## Band gap, lattice parameter a and density of crystals of space group Ima2

This page collects calculated band gap, lattice parameter a and density for 8 crystals of space group Ima2. The calculations used PBE+D3(BJ) in VASP. The mean atomic mass is not a calculated result. It follows from the formula.

| crystal | band gap (eV) | a (Å) | density (g/cm³) | mean atomic mass (u) |
|---|---|---|---|---|
| BeIBr | 4.5 | 5.7219 | 3.93 | 71.94 |
| SiPI | 0.2 | 5.8969 | 3.57 | 61.99 |
| GeSeS | 1.1 | 5.9948 | 3.78 | 61.22 |
| SiSeS | 2.0 | 5.6649 | 3.02 | 46.37 |
| SiPBr | 1.0 | 5.7339 | 2.93 | 46.32 |
| SiAsCl | 1.0 | 5.7339 | 2.87 | 46.15 |
| BeBrCl | 5.8 | 5.3368 | 2.82 | 41.46 |
| SiPCl | 1.4 | 5.6133 | 2.11 | 31.50 |

In this table, the lattice parameter a tends to drop as the band gap rises. The tendency does not hold for BeIBr compared with SiPCl. BeIBr has the larger band gap, 4.5 eV against 1.4 eV. Its lattice parameter a of 5.7219 Å is still larger than the 5.6133 Å of SiPCl. The largest band gap in the table belongs to BeBrCl, at 5.8 eV. The smallest belongs to SiPI, at 0.2 eV. 5 crystals in the table contain silicon. Their mean band gap is 1.1 eV, compared with 3.8 eV for the remaining ones.